Below are 7 crystals that contain niobium. Their formation energy and mean nearest-neighbour distance come from calculations with PBEsol in VASP.

```
crystal	formation energy (eV/atom)	mean nearest-neighbour distance (Å)
TaNbAsN (Cm)	-0.7659	2.34
TaNbSbAs2P (Cm)	-0.4831	2.62
HfNbAl6 (Cmmm)	-0.4068	2.73
Zr4NbCrN6 (P-3m1)	-1.5968	2.20
TiNbRu2O8 (P2/m)	-1.9942	1.97
TaNbSb2O10 (Pm)	-2.0696	1.92
ScNbCd2O6 (P4/mmm)	-2.0746	2.09
```

Crystals with a higher formation energy mostly have a larger mean nearest-neighbour distance as well. This is a trend, not a strict rule. An exception is TiNbRu2O8. Its formation energy is higher than that of ScNbCd2O6, at -1.9942 eV/atom against -2.0746 eV/atom. Its mean nearest-neighbour distance is smaller, though, at 1.97 Å against 2.09 Å. The largest mean nearest-neighbour distance belongs to HfNbAl6, with 2.73 Å. The smallest mean nearest-neighbour distance belongs to TaNbSb2O10, with 1.92 Å.